**Surface energy and mean nearest-neighbour distance across films with (0001) faces**

What follows are the calculated surface energy and mean nearest-neighbour distance of 12 films with (0001) faces. The method was PET-OMAD-S, and the program was UPET 0.3.1.

| crystal | crystal structure | film | surface energy (J/m²) | mean nearest-neighbour distance (Å) |
|---|---|---|---|---|
| B(0001) | R-3m | 12.5 Å | 3.470 | 1.71 |
| Mg3Sn(0001) | P6_3/mmc | 7.8 Å | 0.511 | 3.11 |
| In2Se3(0001) | R-3c | 9.4 Å | 0.021 | 2.71 |
| Sb(0001) | R-3m | 11.1 Å | 0.278 | 2.91 |
| ScZn3(0001) | P6_3/mmc | 6.5 Å | 1.280 | 2.69 |
| Cu(0001) | P6_3/mmc | 6.2 Å | 1.640 | 2.51 |
| In3Ni2(0001) | P-3m1 | 5.4 Å | 1.111 | 2.63 |
| Nb3Te4(0001) | P6_3/m | 9.1 Å | 0.890 | 2.72 |
| Sn3N4(0001) | P6_3/m | 8.7 Å | 1.670 | 2.01 |
| BaSn3(0001) | P6_3/mmc | 8.1 Å | 0.400 | 3.12 |
| Mg(0001) | R-3m | 13.0 Å | 0.594 | 3.17 |
| Al3Cu2(0001) | P-3m1 | 10.1 Å | 1.205 | 2.48 |

- Crystals with a larger mean nearest-neighbour distance tend to have a lower surface energy.
- Mg(0001) and In2Se3(0001) break the pattern. The mean nearest-neighbour distance of Mg(0001), 3.17 Å, is larger than the 2.71 Å of In2Se3(0001). Even so, its surface energy is higher: 0.594 J/m² against 0.021 J/m².
- B(0001) has the highest surface energy in the table. The lowest belongs to In2Se3(0001).